Calculated longitudinal speed of sound and bulk modulus, crystals of space group P1

Below are 11 crystals of space group P1 with their longitudinal speed of sound and bulk modulus. All values are calculated: PET-OMat-S, run in UPET.

```
crystal         longitudinal speed of sound (km/s)  bulk modulus (GPa)
ZnGa2CdCu2S6                                 4.983                  68
Si10GeSn8C                                   4.882                  61
Zn4SiGe2SnN8                                 6.906                 156
Sr4Ca2Li3Pt3                                 2.803                  20
In12Bi2SbAs3P6                               3.769                  45
Al4Co2CuPt                                   5.663                 151
SiSn6Pb5                                     2.742                  31
WMo3O12                                      4.173                  42
Zn3CdHg2S6                                   4.066                  58
Hf2Sn2Te3Se4S                                1.867                  10
Mg2AsP7                                      5.832                  53
```

The bulk modulus and the longitudinal speed of sound tend to rise together in this table. Compare ZnGa2CdCu2S6 and Mg2AsP7. The bulk modulus of ZnGa2CdCu2S6 is higher (68 GPa against 53 GPa), but its longitudinal speed of sound, 4.983 km/s, is lower than that of Mg2AsP7, 5.832 km/s. Averaged over the 3 crystals that contain zinc, the bulk modulus is 94 GPa. For the others it is 52 GPa. Zn4SiGe2SnN8 has the highest bulk modulus in the table, 156 GPa. Hf2Sn2Te3Se4S has the lowest, 10 GPa.